### Crystals of two elements: density of states at the Fermi level and volume per atom

Calculated density of states at the Fermi level and volume per atom are given for 16 crystals of two elements, using r2SCAN as implemented in the unnamed plane-wave code.

```
crystal,structure,DOS at the Fermi level (states/eV per atom),volume per atom (Å³)
SnPb3,C2/m,0.491,30.28
CdTe,rock salt,0.420,28.10
PtSn,NiAs type,0.345,20.31
WPb2,P6_422,0.616,22.11
FePd3,Cu3Au type,0.487,14.39
GeSn3,P3m1,0.045,32.06
YSe,rock salt,0.503,23.89
Ti3Ag,Cu3Au type,2.129,16.96
NiTe,NiAs type,0.568,18.26
Ta5Nb,P2/m,1.181,18.04
Cu5Pt,C2/m,0.330,12.21
Ir4C,Pm-3m,1.177,13.21
TiSi2,Immm,0.411,13.93
TiTa,P3m1,1.379,17.88
Ag2F,CdI2 type,0.111,14.82
MoS3,ReO3 type,0.689,25.36
```

Across the set, density of states at the Fermi level spans 0.045 states/eV per atom (GeSn3) to 2.129 states/eV per atom (Ti3Ag). We see no systematic dependence of volume per atom on density of states at the Fermi level here.